### Minimum direct gap and density across crystals of four elements, calculated values

The minimum direct gap and density of 8 crystals of four elements are tabulated below. I obtained them from calculations with LDA, carried out in SIESTA 5.4.2.

| crystal | minimum direct gap (eV) | density (g/cm³) |
|---|---|---|
| InBPN (R3m) | 0.162 | 5.21 |
| InBi2SbSe6 (R3m) | 0.317 | 7.05 |
| Al2GaIn4P7 (R3m) | 0.841 | 4.14 |
| Sr2LiAuO4 (P4/mmm) | 1.169 | 6.96 |
| AlGa3As2P2 (Cm) | 1.283 | 4.37 |
| CaTi2PbO6 (P4/mmm) | 2.070 | 6.40 |
| YSc2InO6 (Cm) | 3.345 | 5.12 |
| ZrHfSi2O8 (I-4) | 4.501 | 6.65 |

Comparing minimum direct gap with density across these crystals gives no recognisable trend.

I cannot judge from these calculations whether each of these crystals can be made. Some exist only as calculated structures on paper.